**Crystals of space group I-42d: band gap and mean nearest-neighbour distance**

This table gives 7 crystals of space group I-42d with their band gap and mean nearest-neighbour distance, calculated in the unnamed code with HISS. The mean atomic mass is fixed by the formula and is not a result of the runs.

```
crystal  mean atomic mass (u)  band gap (eV)  mean nearest-neighbour distance (Å)
ZnGeP2                  49.99          2.222                                2.329
MgGeAs2                 61.69          2.003                                2.468
SiPbP2                  74.31          0.310                                2.414
ZnPbP2                  83.63          0.986                                2.436
GaAgSe2                 83.88          1.929                                2.470
ScCuTe2                 90.93          2.184                                2.677
YCuTe2                 101.91          2.352                                2.732
```

On the whole, mean nearest-neighbour distance follows mean atomic mass: the higher the mean atomic mass, the larger the mean nearest-neighbour distance, with exceptions. Compare SiPbP2 and MgGeAs2. SiPbP2 has a higher mean atomic mass (74.31 u vs 61.69 u), but its mean nearest-neighbour distance is smaller: 2.414 Å vs 2.468 Å. Mean nearest-neighbour distance spans from 2.329 Å for ZnGeP2 to 2.732 Å for YCuTe2.